Calculated maximum zone-centre phonon frequency without LO shift, density and shear modulus of crystals of space group Cm

Below are 19 crystals of space group Cm with their maximum zone-centre phonon frequency without LO shift, density and shear modulus, each calculated with MACE-MPA-0 using MACE. These calculations do not settle whether each crystal can be made. A few of them have so far been described only on paper.

```
crystal,"max. phonon at Γ, no LO shift (cm⁻¹)",density (g/cm³),shear modulus (GPa)
Al5SbAs5P,413,3.9,22
Al2GaInSe6,386,4.5,13
GeSnS2,245,4.6,14
Si5Sn2Pb,378,4.6,19
AlGa7As7P,335,4.8,34
AlIn5As6,323,5.1,22
Mg2Cd3HgTe6,234,5.2,12
Zn2CdTe2S,260,5.2,20
MnZn5O6,505,5.2,36
Sc2Ge2Te5,181,5.4,19
MgZn3Cd2O6,511,5.4,30
Ge13C3,497,5.5,33
HfSi3Ge2C2,697,6.0,43
Zr5Se3S,254,6.1,39
AlGa2InBi3As,255,6.4,15
YSc2In3N6,553,6.5,91
LaBi3O8,605,8.0,36
Co2Pt5RuSi8,404,10.3,78
Ir8Si7Ge,436,12.8,90
```

The shear modulus spans from 12 GPa for Mg2Cd3HgTe6 to 91 GPa for YSc2In3N6. If you sort the crystals by density, the shear modulus mostly increases along with it, though a few crystals break the pattern. One exception is AlGa2InBi3As, with a density of 6.4 g/cm³ and a shear modulus of 15 GPa, compared with AlGa7As7P, with a density of 4.8 g/cm³ and a shear modulus of 34 GPa. Its density is higher, but its shear modulus is lower. Mg2Cd3HgTe6 and Al5SbAs5P also go against the tendency. The density of Mg2Cd3HgTe6 is higher (5.2 g/cm³ against 3.9 g/cm³), but its shear modulus (12 GPa) is lower than that of Al5SbAs5P (22 GPa). For AlGa2InBi3As and YSc2In3N6, the density hardly differs (6.4 g/cm³ against 6.5 g/cm³), whereas the shear modulus does (15 GPa against 91 GPa).